The table lists the lattice parameter a and density of 9 crystals of space group I4/mmm that contain tellurium, calculated with SevenNet-0 in SevenNet. Unlike the other columns, the mean atomic mass requires no calculation beyond the formula.

<table>
<tr><th>crystal</th><th>a (Å)</th><th>density (g/cm³)</th><th>mean atomic mass (u)</th></tr>
<tr><td>TlCu2Te2</td><td>4.00</td><td>7.778</td><td>117</td></tr>
<tr><td>Ge3Te2Se</td><td>4.18</td><td>5.908</td><td>92</td></tr>
<tr><td>Sb2TeS2</td><td>4.40</td><td>5.706</td><td>87</td></tr>
<tr><td>Sn3Te2Se</td><td>4.46</td><td>6.095</td><td>115</td></tr>
<tr><td>Sn4PbTe4Se</td><td>4.51</td><td>6.521</td><td>127</td></tr>
<tr><td>Pb3Te2Se</td><td>4.58</td><td>7.850</td><td>159</td></tr>
<tr><td>Ag2Te</td><td>4.98</td><td>7.373</td><td>114</td></tr>
<tr><td>Ba3Zr2Te7</td><td>5.65</td><td>5.457</td><td>124</td></tr>
<tr><td>AgTe2Se</td><td>5.76</td><td>6.830</td><td>111</td></tr>
</table>

AgTe2Se shows the largest lattice parameter a in the table, 5.76 Å, while TlCu2Te2 shows the smallest, 4.00 Å. No clear link between the lattice parameter a and the mean atomic mass is apparent in these data. The lattice parameter a hardly distinguishes Sn4PbTe4Se from Pb3Te2Se, at 4.51 Å and 4.58 Å. The mean atomic mass, at 127 u and 159 u, does.